**Maximum zone-centre phonon frequency without LO shift, mean nearest-neighbour distance and minimum direct gap of crystals of space group C2/m**

Let's look at 10 crystals of space group C2/m. We use VASP 6.6.1 with r2SCAN+D3(BJ) to calculate their maximum zone-centre phonon frequency without LO shift, mean nearest-neighbour distance and minimum direct gap, and the table sums them up.

| crystal | max. phonon at Γ, no LO shift (cm⁻¹) | mean nearest-neighbour distance (Å) | minimum direct gap (eV) |
|---|---|---|---|
| GaTe | 287.44 | 2.540 | 1.3 |
| O | 1640.57 | 1.223 | 1.3 |
| SiCl3 | 620.46 | 2.030 | 5.5 |
| SiI3 | 500.11 | 2.416 | 3.1 |
| SiBr3 | 553.76 | 2.202 | 4.6 |
| As2Te3 | 204.50 | 2.706 | 0.6 |
| InSe | 222.23 | 2.678 | 1.6 |
| AlSe | 472.37 | 2.449 | 2.5 |
| H4C9N2O | 3178.95 | 1.204 | 1.7 |
| As2Se3 | 252.89 | 2.483 | 0.8 |

The table shows a clear tendency. Crystals whose mean nearest-neighbour distance is larger mostly have a maximum zone-centre phonon frequency without LO shift that is lower. Compare GaTe with As2Se3. With 2.540 Å against 2.483 Å, GaTe has the larger mean nearest-neighbour distance, yet its maximum zone-centre phonon frequency without LO shift of 287.44 cm⁻¹ comes out higher than the 252.89 cm⁻¹ we find for As2Se3. If we scan the maximum zone-centre phonon frequency without LO shift column, H4C9N2O comes out on top and As2Te3 ends up at the bottom. The maximum zone-centre phonon frequency without LO shift decreases all the way along this series, where only one element moves down its group: SiCl3 620.46 cm⁻¹, SiBr3 553.76 cm⁻¹, SiI3 500.11 cm⁻¹.